For 9 films with (001) faces, we calculated work function and density of states near the Fermi level with LDA as implemented in VASP 6.6.1, and the results are collected below. The structures used here had already been relaxed with PBE.

| crystal | crystal structure | film | work function (eV) | DOS within 0.2 eV of the Fermi level (states/eV per atom) |
|---|---|---|---|---|
| YB12(001) | Fm-3m | 7.5 Å | 5.4 | 0.3 |
| Te(001) | Pm-3m | 12.8 Å | 5.0 | 0.6 |
| InAs(001) | rock salt | 11.5 Å | 4.8 | 0.5 |
| Co(001) | Fd-3m | 7.6 Å | 4.8 | 1.4 |
| Al3Ni2Cu2(001) | C2/m | 17.6 Å | 4.7 | 0.4 |
| MoSi2(001) | I4/mmm | 11.8 Å | 4.6 | 0.4 |
| Ag(001) | fcc | 8.3 Å | 4.6 | 0.3 |
| W(001) | bcc | 11.1 Å | 4.4 | 0.8 |
| HfTiSi4(001) | – | 9 Å, Hf at the surface | 3.9 | 0.6 |

The density of states near the Fermi level and the work function appear to vary independently across this table.